Band gap, ionisation energy and electron affinity of films that contain tin

For 12 films that contain tin, we calculated the band gap, ionisation energy and electron affinity with PBEsol, running Quantum ESPRESSO 7.5. Here is what came out.

| crystal | crystal structure | film | band gap (eV) | ionisation energy (eV) | electron affinity (eV) |
|---|---|---|---|---|---|
| SnF2(001) | P2_12_12_1 | 12.4 Å | 3.38 | 5.6 | 2.234 |
| Mg2ZnSnO4(110) | I4mm | 6.5 Å | 1.86 | 4.5 | 2.650 |
| Mg2Sn(110) | antifluorite | 9.5 Å | 0.28 | 3.8 | 3.485 |
| Li2SnN2(10-11) | P-3m1 | 10.0 Å | 0.78 | 3.0 | 2.270 |
| Si5Sn(11-20) | P3m1 | 5.9 Å, H-capped | 1.38 | 4.8 | 3.427 |
| Li2CdGe2Sn(11-20) | R3m | 4.5 Å | 0.18 | 3.8 | 3.613 |
| Sn4PbSe5(100) | I4/mmm | 8.5 Å | 0.65 | 4.5 | 3.872 |
| SiGeSn(010) | Cm | 4.2 Å, H-capped | 1.83 | 4.9 | 3.110 |
| SnPb4Se3S2(11-20) | R-3m | 8.5 Å | 0.83 | 4.4 | 3.603 |
| Si2Sn(100) | I4_1/amd | 8.2 Å, H-capped | 0.64 | 4.4 | 3.749 |
| Ba2SnO4(001) | I4/mmm | 19.9 Å | 2.53 | 3.8 | 1.301 |
| SiGe2Sn(11-20) | P3m1 | 8.2 Å, H-capped | 1.25 | 4.7 | 3.403 |

On the whole, the band gap goes down as the electron affinity goes up, although some crystals may not fit the trend. The trend does not hold for Si5Sn(11-20) compared with Li2SnN2(10-11). With 3.427 eV against 2.270 eV, Si5Sn(11-20) has the larger electron affinity, but its band gap of 1.38 eV is larger than that of Li2SnN2(10-11), which is 0.78 eV. SnF2(001) and Li2SnN2(10-11) have almost the same electron affinity (2.234 eV and 2.270 eV), but their band gap differs clearly, 3.38 eV against 0.78 eV.